For each of 9 crystals that contain oxygen, the effective hole mass, minimum direct gap, density and effective electron mass were calculated using PBEsol as implemented in GPAW 26.7.0, and the results are collected in the following table.

```
crystal	hole mass (mₑ)	minimum direct gap (eV)	density (g/cm³)	electron mass (mₑ)
SiGe2SnO8 (Imm2)	1.315	1.7	6.0	0.249
YScAl2O6 (Fm-3m)	0.673	1.7	4.8	0.635
SrTiO3 (cubic perovskite)	1.140	2.2	5.1	0.552
SnSiO4 (I4_1/amd)	2.422	2.3	5.5	0.269
TiO2 (I4_1/amd)	1.409	2.4	3.9	0.567
PbZrO3 (Amm2)	0.563	2.8	8.0	0.339
HfSi2GeO8 (C2/m)	1.487	3.1	6.4	0.386
MgHfO3 (Cmce)	1.415	3.4	6.9	0.557
ZrHf2O6 (P-3m1)	0.703	3.7	9.4	0.889
```

Of the crystals listed, 3 contain hafnium. Their minimum direct gap averages 3.4 eV, whereas the remaining crystals average 2.2 eV. In most cases, a crystal whose minimum direct gap is larger also has a density that is higher. The trend does not hold for TiO2 and SiGe2SnO8. The minimum direct gap is larger for TiO2 (2.4 eV) than for SiGe2SnO8 (1.7 eV), but the density of TiO2, 3.9 g/cm³, is lower than the 6.0 g/cm³ of SiGe2SnO8. Calculations of this kind do not show whether all of these crystals can be made, and some of them exist only on paper.